Below are the band gaps of 14 crystals of three elements. They were calculated with GPAW 26.7.0, using PBE0@PBE. Before these calculations, the structures had been relaxed with PBE+D3(BJ). Mean atomic masses were taken from the formulas and did not come from the calculations.

| crystal | structure | mean atomic mass (u) | band gap (eV) |
|---|---|---|---|
| AlB5N6 | R32 | 14 | 5.910 |
| AlB5P6 | P-62m | 22 | 1.441 |
| Ga4SeS3 | P3m1 | 57 | 2.781 |
| Al3Ga5Se8 | P3m1 | 66 | 2.239 |
| WMoS4 | C2/m | 68 | 1.968 |
| Ga4Se3S | P3m1 | 68 | 2.372 |
| HfSn2Se6 | C2/m | 99 | 1.313 |
| Au2WS4 | P-42m | 101 | 1.966 |
| W4Se5S3 | Cm | 102 | 1.914 |
| Ag4I3Cl | P3m1 | 106 | 2.829 |
| CdHg3Br8 | P-42m | 113 | 3.341 |
| BiSeBr | Pnma | 123 | 2.720 |
| BiTeCl | P6_3mc | 124 | 2.348 |
| CdPbI4 | P3m1 | 138 | 3.261 |

AlB5N6 had the largest band gap in the table (5.910 eV), and HfSn2Se6 had the smallest band gap (1.313 eV). Comparing mean atomic mass with band gap for these crystals gave no clear tendency in either direction.